**Arsenic-doped crystals that contain germanium: density of states near the Fermi level, change in volume per atom and distance to the site's neighbours**

The table below gives the density of states near the Fermi level, change in volume per atom and distance to the site's neighbours of 10 arsenic-doped crystals that contain germanium. All values come from PBEsol calculations carried out in VASP 6.6.1.

| crystal | crystal structure | defect | DOS within 0.4 eV of the Fermi level (states/eV per atom) | change in volume (%) | mean distance to neighbours (Å) |
|---|---|---|---|---|---|
| Ti2Si3Ge | C222_1 | As-doped, cell of 24 atoms | 0.32 | -0.15 | 2.85 |
| Ti8Si7Ge | Fmmm | As-doped, cell of 32 atoms | 0.60 | 1.76 | 2.80 |
| Hf3Rh3Si2Ge | P-6 | As-doped, cell of 27 atoms | 0.57 | 0.62 | 2.62 |
| Pt2SiGe | Pmma | As-doped, cell of 32 atoms | 0.23 | 0.47 | 2.57 |
| PtGe2 | Pnnm | As-doped, cell of 24 atoms | 0.35 | 0.16 | 2.52 |
| Si4GeSn3 | P-43m | As-doped, cell of 32 atoms | 0.18 | 0.49 | 2.49 |
| Si7Ge | R3 | As-doped, −1.5% biaxial strain in the (0001) plane, cell of 32 atoms | 0.20 | 0.23 | 2.43 |
| Si14GeC | P3m1 | As-doped, cell of 64 atoms | 0.10 | 0.04 | 2.40 |
| SiGe2C | P3m1 | As-doped, cell of 36 atoms | 0.16 | 0.90 | 2.36 |
| Si4GeC3 | Amm2 | As-doped, cell of 32 atoms | 0.10 | -1.14 | 2.27 |

Crystals with a higher density of states near the Fermi level mostly have a larger distance to the site's neighbours as well. As-doped Hf3Rh3Si2Ge and As-doped Ti2Si3Ge depart from the trend. With a density of states near the Fermi level of 0.57 states/eV per atom, As-doped Hf3Rh3Si2Ge exceeds As-doped Ti2Si3Ge (0.32 states/eV per atom), yet the distance to the site's neighbours of As-doped Hf3Rh3Si2Ge, 2.62 Å, is smaller than that of As-doped Ti2Si3Ge, 2.85 Å. A mean density of states near the Fermi level of 0.12 states/eV per atom characterizes the 3 crystals that contain carbon, compared with 0.35 states/eV per atom for the others.